## Table of volume per atom and density across crystals of space group R3m

This memo covers 10 crystals of space group R3m. Their volume per atom and density come from PBE calculations run in the unnamed plane-wave code and are given in the table that follows. Unlike the other columns, the mean atomic mass needs no calculation, since the formula alone determines it.

| crystal | volume per atom (Å³) | density (g/cm³) | mean atomic mass (u) |
|---|---|---|---|
| Mg3Cd2Te5 | 35.2 | 4.4 | 93.6 |
| AgCl | 22.1 | 5.4 | 71.7 |
| In2B | 20.1 | 6.6 | 80.1 |
| GeSnP6 | 20.1 | 3.9 | 47.1 |
| Zr2B | 18.4 | 5.8 | 64.4 |
| H3ClO | 14.2 | 1.3 | 10.9 |
| Y3ScO6 | 13.9 | 4.9 | 40.8 |
| GaO2 | 13.5 | 4.2 | 33.9 |
| SiC | 10.5 | 3.2 | 20.0 |
| B3C2 | 7.5 | 2.5 | 11.3 |

In most rows, a higher density is paired with a higher mean atomic mass. Treat this as a tendency, not a rule. A counterexample: Zr2B (density 5.8 g/cm³, mean atomic mass 64.4 u) and Mg3Cd2Te5 (density 4.4 g/cm³, mean atomic mass 93.6 u). The density of Zr2B is higher, yet its mean atomic mass is lower.

Density equals mean atomic mass divided by volume per atom. The atoms of Mg3Cd2Te5 are heavier than those of Zr2B, but they occupy 35.2 Å³ each against 18.4 Å³. The larger volume is enough to make Mg3Cd2Te5 the less dense crystal. The density spans a range from 1.3 g/cm³ for H3ClO up to 6.6 g/cm³ for In2B.